This table holds calculated band gaps for 11 crystals of space group R3 that contain oxygen. The calculations used r2SCAN as implemented in GPAW. All structures had been relaxed with PBEsol prior to the calculations. The column of mean atomic mass comes from the chemical formula alone.

| crystal | mean atomic mass (u) | band gap (eV) |
|---|---|---|
| BaTiFe2O6 | 39 | 1.6 |
| BaZrFe2O6 | 44 | 1.7 |
| BaHfFe2O6 | 52 | 1.7 |
| Li2NbBiO6 | 41 | 2.0 |
| CsHgAs3O6 | 59 | 2.0 |
| LuGa2InO6 | 53 | 3.1 |
| Li2ZrMoO6 | 30 | 3.5 |
| LuAl2InO6 | 44 | 3.7 |
| LuAlGa2O6 | 44 | 3.9 |
| YAl2InO6 | 35 | 4.2 |
| MgHf2ZnO6 | 54 | 5.2 |

Range of the band gap: from 1.6 eV for BaTiFe2O6 to 5.2 eV for MgHf2ZnO6. Across these crystals, the band gap does not follow the mean atomic mass in any clear way. The mean band gap is 1.7 eV among the 3 crystals that contain iron and 3.5 eV among the others.